This table collects calculated minimum optical phonon frequency, density, maximum zone-centre phonon frequency without LO shift and formation energy for 8 crystals of space group I4/m. All values come from SevenNet-0 calculations carried out in SevenNet.

```json
[
  {"crystal": "HfTi4N4", "min. optical phonon at Γ (cm⁻¹)": 122, "density (g/cm³)": 7.1, "max. phonon at Γ, no LO shift (cm⁻¹)": 513, "formation energy (eV/atom)": -1.663},
  {"crystal": "Na4RuO4", "min. optical phonon at Γ (cm⁻¹)": 85, "density (g/cm³)": 3.4, "max. phonon at Γ, no LO shift (cm⁻¹)": 583, "formation energy (eV/atom)": -1.262},
  {"crystal": "CuPb2TeO6", "min. optical phonon at Γ (cm⁻¹)": -77, "density (g/cm³)": 8.7, "max. phonon at Γ, no LO shift (cm⁻¹)": 599, "formation energy (eV/atom)": -0.997},
  {"crystal": "ZrRuPb2O6", "min. optical phonon at Γ (cm⁻¹)": -87, "density (g/cm³)": 8.6, "max. phonon at Γ, no LO shift (cm⁻¹)": 690, "formation energy (eV/atom)": -1.704},
  {"crystal": "TaSn2SbO6", "min. optical phonon at Γ (cm⁻¹)": -200, "density (g/cm³)": 7.2, "max. phonon at Γ, no LO shift (cm⁻¹)": 695, "formation energy (eV/atom)": -1.630},
  {"crystal": "Sr2HfNbO6", "min. optical phonon at Γ (cm⁻¹)": -39, "density (g/cm³)": 6.6, "max. phonon at Γ, no LO shift (cm⁻¹)": 700, "formation energy (eV/atom)": -3.068},
  {"crystal": "Ca2LiRuO6", "min. optical phonon at Γ (cm⁻¹)": -70, "density (g/cm³)": 4.1, "max. phonon at Γ, no LO shift (cm⁻¹)": 716, "formation energy (eV/atom)": -1.903},
  {"crystal": "Sr2HfSnO6", "min. optical phonon at Γ (cm⁻¹)": -80, "density (g/cm³)": 6.8, "max. phonon at Γ, no LO shift (cm⁻¹)": 751, "formation energy (eV/atom)": -2.852}
]
```

The maximum zone-centre phonon frequency without LO shift is highest for Sr2HfSnO6 and lowest for HfTi4N4, the two values being 751 cm⁻¹ and 513 cm⁻¹. A higher maximum zone-centre phonon frequency without LO shift generally goes with a lower formation energy in this table, with some exceptions. One exception is CuPb2TeO6: its maximum zone-centre phonon frequency without LO shift of 599 cm⁻¹ is higher than the 513 cm⁻¹ of HfTi4N4, but its formation energy, −0.997 eV/atom, is higher than that of HfTi4N4, −1.663 eV/atom. Although the maximum zone-centre phonon frequency without LO shift of TaSn2SbO6 (695 cm⁻¹) is close to that of Sr2HfNbO6 (700 cm⁻¹), the formation energy is −1.630 eV/atom for the one and −3.068 eV/atom for the other. Negative entries in the phonon table should be read as imaginary frequencies. Where one occurs, the structure is not stable in the form given.